**Formation energy and lattice parameter a for crystals with the Heusler structure**

We calculated the formation energy and lattice parameter a for 9 crystals with the Heusler structure with optB88-vdW in VASP, and the results are listed below.

| crystal | formation energy (eV/atom) | a (Å) |
|---|---|---|
| Ba2AuAs | −1.11 | 7.961 |
| Ca2AuAs | −1.11 | 7.216 |
| Sr2AuAs | −1.10 | 7.608 |
| LiAl2Rh | −0.73 | 6.033 |
| LiPt2Sn | −0.60 | 6.362 |
| Mg2AuAs | −0.49 | 6.709 |
| LiAlAg2 | −0.27 | 6.326 |
| TiNbSi2 | −0.15 | 6.294 |
| NiCu2Sn | 0.06 | 6.081 |

The formation energy and the lattice parameter a tend to move in opposite directions: where the formation energy is higher, the lattice parameter a is mostly smaller. The trend is not followed by LiAlAg2 and LiAl2Rh. The formation energy of LiAlAg2 is higher (−0.27 eV/atom, against −0.73 eV/atom for LiAl2Rh), while the lattice parameter a of LiAlAg2, at 6.326 Å, is larger than the 6.033 Å of LiAl2Rh. Of all the crystals in the table, Ba2AuAs has the largest lattice parameter a, 7.961 Å, and LiAl2Rh has the smallest, 6.033 Å. The 4 crystals that contain gold have a mean lattice parameter a of 7.373 Å. For the others, the mean is 6.219 Å.